## Calculated formation energy and volume per atom of crystals of three elements

For 17 crystals of three elements, we collect here the formation energy and volume per atom as obtained from PET-MAD-S 1.6 calculations carried out in UPET. The mean atomic mass simply reflects the formula of each crystal and is not a calculated result.

| crystal | structure | mean atomic mass (u) | formation energy (eV/atom) | volume per atom (Å³) |
|---|---|---|---|---|
| SrAuAs | P6_3/mmc | 119.8 | -1.054 | 24.73 |
| Cs2HgTe2 | Pbam | 144.3 | -0.959 | 49.13 |
| Ga3AlN4 | Cm | 36.5 | -0.914 | 11.14 |
| TiTa2C3 | P-3m1 | 74.3 | -0.873 | 10.80 |
| Zn4TeSe3 | P3m1 | 78.3 | -0.776 | 24.18 |
| SrCd2Sb2 | P-3m1 | 111.2 | -0.654 | 30.67 |
| CuBS2 | I-42d | 34.6 | -0.482 | 14.11 |
| Pb3TeSe2 | P-6m2 | 151.2 | -0.470 | 38.63 |
| TaNbAl6 | C2/m | 54.5 | -0.424 | 15.69 |
| PdBiSe | P2_13 | 131.5 | -0.416 | 23.03 |
| In4Sb3P | P-43m | 106.9 | -0.237 | 32.45 |
| CdPdP4 | Pc | 57.1 | -0.201 | 18.29 |
| NbPtRu2 | Heusler | 122.5 | -0.168 | 15.04 |
| MgCuHg | Imma | 96.1 | -0.039 | 17.74 |
| Si2GeSn5 | I-42m | 90.3 | 0.107 | 29.64 |
| Si12GeC3 | R3 | 27.9 | 0.402 | 14.68 |
| Hg6As3P | R-3m | 145.9 | 0.402 | 26.41 |

The volume per atom ranges from 10.80 Å³ for TiTa2C3 to 49.13 Å³ for Cs2HgTe2. Crystals with a higher mean atomic mass tend to have a larger volume per atom as well. An example of an exception is provided by NbPtRu2 and Zn4TeSe3. The mean atomic mass is higher for NbPtRu2 (122.5 u) than for Zn4TeSe3 (78.3 u), but the volume per atom is smaller for NbPtRu2, at 15.04 Å³ against 24.18 Å³. Another exception is found in PdBiSe and In4Sb3P. Here PdBiSe has the higher mean atomic mass, 131.5 u against 106.9 u for In4Sb3P, while its volume per atom of 23.03 Å³ is smaller than that of In4Sb3P, which is 32.45 Å³. Although the mean atomic mass of Cs2HgTe2 (144.3 u) is close to that of Hg6As3P (145.9 u), the volume per atom is quite different: 49.13 Å³ for Cs2HgTe2 against 26.41 Å³ for Hg6As3P. The mean volume per atom is 37.31 Å³ among the 3 crystals that contain tellurium and 20.32 Å³ among the remaining ones.